Crystals that contain lithium and their band gap, formation energy and net spin moment per atom

The following table contains calculated values: the band gap, formation energy and net spin moment per atom of 8 crystals that contain lithium, obtained with PBEsol in Quantum ESPRESSO 7.5.

| crystal | structure | band gap (eV) | formation energy (eV/atom) | net moment per atom (μB) |
|---|---|---|---|---|
| Li8VO6 | R-3 | 0.0 | -2.04 | 0.067 |
| Li2MnF6 | Cmmm | 1.0 | -2.59 | 0.333 |
| Li2MnF6 | P-31m | 2.1 | -2.67 | 0.333 |
| Li2FeO3 | C2/m | 0.0 | -1.81 | 0.333 |
| LiNiO2 | C2/m | 0.0 | -1.34 | 0.250 |
| Li2FeSe3 | Cmc2_1 | 0.0 | -0.57 | 0.004 |
| LiMnPO4 | I-4 | 2.4 | -2.14 | 0.714 |
| Li8CrO6 | R-3 | 0.0 | -1.94 | 0.133 |

As the band gap increases, the formation energy mostly decreases. LiMnPO4 and Li2MnF6 (Cmmm) form an exception: with band gap values of 2.4 eV and 1.0 eV, the formation energy of LiMnPO4 (-2.14 eV/atom) is higher than that of Li2MnF6 (Cmmm) (-2.59 eV/atom). For the 3 crystals that contain manganese, the formation energy averages -2.47 eV/atom, against -1.54 eV/atom for the other crystals. The highest formation energy is found for Li2FeSe3 and the lowest for Li2MnF6 (P-31m).